# Comparison of mean nearest-neighbour distance and formation energy across crystals that contain tungsten

The table lists the mean nearest-neighbour distance and formation energy of 16 crystals that contain tungsten, calculated with r2SCAN in the unnamed plane-wave code.

```
crystal,mean nearest-neighbour distance (Å),formation energy (eV/atom)
ZrVW2N2 (Amm2),2.020,-0.58
Hf3W3C2N4 (P321),2.209,-0.81
Ba2CaWO6 (I4/m),2.141,-3.07
Ni2Pt2W (C2/m),2.591,-0.21
W2Mo (P-3m1),2.737,0.00
VWO5 (I4mm),1.815,-2.23
VWC2 (Pmm2),2.148,-0.17
TaVWC2 (R3m),2.115,-0.45
Ti3W (P4/mmm),2.748,0.08
VWB4 (Pmmm),1.930,-0.42
Nb3W5 (R32),2.635,0.09
TiW2 (CdI2 type),2.721,-0.07
TiWGe (R3m),2.755,0.18
Zr3WO8 (P1),2.053,-3.18
HfTiW2Si4 (Pm),2.514,-0.35
TiNbAlW (P4mm),2.756,-0.25
```

The formation energy and the mean nearest-neighbour distance broadly increase together across the table. Nb3W5 and TiNbAlW depart from this. Nb3W5 has the higher formation energy (0.09 eV/atom against -0.25 eV/atom), yet its mean nearest-neighbour distance is smaller (2.635 Å against 2.756 Å). Another case concerns VWB4 and Ba2CaWO6. The formation energy is higher for VWB4 (-0.42 eV/atom versus -3.07 eV/atom), and yet the mean nearest-neighbour distance of VWB4 (1.930 Å) is smaller than that of Ba2CaWO6 (2.141 Å). The 3 crystals that contain oxygen have a mean formation energy of -2.83 eV/atom, against -0.23 eV/atom for the others. The highest formation energy in the table belongs to TiWGe (0.18 eV/atom), the lowest to Zr3WO8 (-3.18 eV/atom).